### Calculated net spin moment per atom, mean nearest-neighbour distance and density of states near the Fermi level of films that contain cobalt

We calculated the net spin moment per atom, mean nearest-neighbour distance and density of states near the Fermi level of 10 films that contain cobalt using LDA as implemented in SIESTA. The table below collects the values.

```json
[
  {"crystal": "CoAg(001)", "crystal structure": "–", "film": "8 Å, Co at the surface", "net moment per atom (μB)": 0.93, "mean nearest-neighbour distance (Å)": 2.5893, "DOS within 0.2 eV of the Fermi level (states/eV per atom)": 1.79},
  {"crystal": "CoNiPd2(110)", "crystal structure": "Pmmm", "film": "4.3 Å", "net moment per atom (μB)": 0.80, "mean nearest-neighbour distance (Å)": 2.4341, "DOS within 0.2 eV of the Fermi level (states/eV per atom)": 1.46},
  {"crystal": "Fe2Co3W(010)", "crystal structure": "–", "film": "12 Å, W at the surface", "net moment per atom (μB)": 1.31, "mean nearest-neighbour distance (Å)": 2.3945, "DOS within 0.2 eV of the Fermi level (states/eV per atom)": 1.32},
  {"crystal": "Fe2Co3Mo(010)", "crystal structure": "–", "film": "12 Å, Mo at the surface", "net moment per atom (μB)": 1.35, "mean nearest-neighbour distance (Å)": 2.3877, "DOS within 0.2 eV of the Fermi level (states/eV per atom)": 1.37},
  {"crystal": "FeCo(010)", "crystal structure": "–", "film": "12 Å, Fe at the surface", "net moment per atom (μB)": 2.13, "mean nearest-neighbour distance (Å)": 2.3695, "DOS within 0.2 eV of the Fermi level (states/eV per atom)": 1.09},
  {"crystal": "CoNi(110)", "crystal structure": "P4/mmm", "film": "8.6 Å", "net moment per atom (μB)": 1.18, "mean nearest-neighbour distance (Å)": 2.3665, "DOS within 0.2 eV of the Fermi level (states/eV per atom)": 1.36},
  {"crystal": "MnFe2Co3(010)", "crystal structure": "–", "film": "12 Å, Mn at the surface", "net moment per atom (μB)": 2.13, "mean nearest-neighbour distance (Å)": 2.3583, "DOS within 0.2 eV of the Fermi level (states/eV per atom)": 1.21},
  {"crystal": "CoCu(11-20)", "crystal structure": "WC type", "film": "8.6 Å", "net moment per atom (μB)": 0.77, "mean nearest-neighbour distance (Å)": 2.3411, "DOS within 0.2 eV of the Fermi level (states/eV per atom)": 1.11},
  {"crystal": "Ga6Co4Cu5(110)", "crystal structure": "–", "film": "10 Å, Co at the surface", "net moment per atom (μB)": 0.37, "mean nearest-neighbour distance (Å)": 2.3164, "DOS within 0.2 eV of the Fermi level (states/eV per atom)": 0.90},
  {"crystal": "Co3Se4(001)", "crystal structure": "C2/m", "film": "5.3 Å", "net moment per atom (μB)": 0.10, "mean nearest-neighbour distance (Å)": 2.1976, "DOS within 0.2 eV of the Fermi level (states/eV per atom)": 0.99}
]
```

Where the density of states near the Fermi level was higher, the mean nearest-neighbour distance was usually larger too. The tendency did not hold for MnFe2Co3(010) and FeCo(010). Although MnFe2Co3(010) had the higher density of states near the Fermi level, 1.21 states/eV per atom against 1.09 states/eV per atom, its mean nearest-neighbour distance was smaller (2.3583 Å against 2.3695 Å). The density of states near the Fermi level ranged from 0.90 states/eV per atom for Ga6Co4Cu5(110) to 1.79 states/eV per atom for CoAg(001).